Calculated elastic constant C11, density and Poisson's ratio (method LDA, code SIESTA) are tabulated for 8 crystals that contain tin.

| crystal | structure | C11 (GPa) | density (g/cm³) | Poisson's ratio |
|---|---|---|---|---|
| Au3Sn | Cu3Au type | 168 | 16.21 | 0.449 |
| CoSn | P6/mmm | 265 | 9.15 | 0.272 |
| MgNi2Sn | Heusler | 182 | 7.87 | 0.321 |
| SnPb2TeSe2 | I4/mmm | 94 | 7.81 | 0.268 |
| PtSn2S6 | P-3m1 | 166 | 5.81 | 0.250 |
| SnS2 | CdI2 type | 132 | 4.67 | 0.246 |
| SnS2 | Fd-3m | 71 | 4.49 | 0.231 |
| Si2GeSn | P-4m2 | 138 | 4.32 | 0.230 |

Crystals with a higher density tend to have a higher Poisson's ratio as well. CoSn and MgNi2Sn do not follow this: CoSn has the higher density (9.15 g/cm³ against 7.87 g/cm³), but its Poisson's ratio is lower (0.272 against 0.321). The 3 crystals that contain sulfur have a mean density of 4.99 g/cm³. For the others, the mean is 9.07 g/cm³.